Results for point defects in crystals that contain sulfur: change in volume per atom, distance to the site's neighbours, substitution energy and gap between filled and empty levels

For each of 6 point defects in crystals that contain sulfur, the table lists the change in volume per atom, distance to the site's neighbours, substitution energy and gap between filled and empty levels. These are computed values, obtained with PBEsol as implemented in the unnamed code.

| crystal | crystal structure | defect | change in volume (%) | mean distance to neighbours (Å) | substitution energy (eV) | gap between filled and empty levels (eV) |
|---|---|---|---|---|---|---|
| Mg2SeS | P-4m2 | Cl-doped, cell of 32 atoms | 0.692 | 2.6394 | 0.96 | 0.0 |
| SnS2 | I4_1/amd | Fe-doped, cell of 24 atoms | -2.965 | 2.2965 | 0.70 | 0.0 |
| Sn2PbSe2S | P3m1 | Sb-doped, cell of 24 atoms | 0.469 | 2.8711 | 1.25 | 0.0 |
| MgHgS2 | Cm | Zn-doped, cell of 32 atoms | -0.976 | 2.3360 | 1.24 | 1.0 |
| CdS | zinc blende | Be-doped, cell of 32 atoms | -3.436 | 2.1515 | -0.53 | 1.1 |
| CuBS2 | I-42d | O-doped, cell of 32 atoms | -1.016 | 1.4240 | -1.54 | 1.6 |

If one sorts the crystals by gap between filled and empty levels, the distance to the site's neighbours mostly moves the other way: a larger gap between filled and empty levels tends to come with a smaller distance to the site's neighbours. Compare Zn-doped MgHgS2 with Fe-doped SnS2. The gap between filled and empty levels of Zn-doped MgHgS2 is larger (1.0 eV against 0.0 eV), while its distance to the site's neighbours is larger (2.3360 Å against 2.2965 Å), contrary to the tendency. The defect energies refer to neutral defects, with atoms exchanged with the pure elements.